Net spin moments per atom for a set of crystals of space group P4/mmm

Values of net spin moments per atom for 17 crystals of space group P4/mmm are given below. They were calculated with Quantum ESPRESSO 7.5 at the WC level. Before these calculations, all structures had been relaxed with PBE. Mean atomic masses are given from the formula and are not calculation results.

| crystal | mean atomic mass (u) | net moment per atom (μB) |
|---|---|---|
| MnFePt6 | 160 | 1.1 |
| CoPt | 127 | 1.2 |
| NiPt | 127 | 0.5 |
| FePt | 125 | 1.7 |
| MnHgPb2O4 | 92 | 0.0 |
| Ba2MnHgO4 | 74 | 0.0 |
| Fe2CoPd | 69 | 1.9 |
| VWN2 | 66 | 0.2 |
| MnFeNi6 | 58 | 1.3 |
| Al2Ni9Pd | 57 | 0.2 |
| Fe5Co4Ni | 57 | 2.2 |
| Fe3Co2Ni | 57 | 2.1 |
| La2AlRuO6 | 50 | 0.1 |
| SrCoO2 | 45 | 0.5 |
| SrCaCo2O4 | 39 | 0.5 |
| CaCoO2 | 33 | 0.5 |
| Ca2NbFeO6 | 32 | 0.4 |

In this table the net spin moment per atom and the mean atomic mass show no clear relation.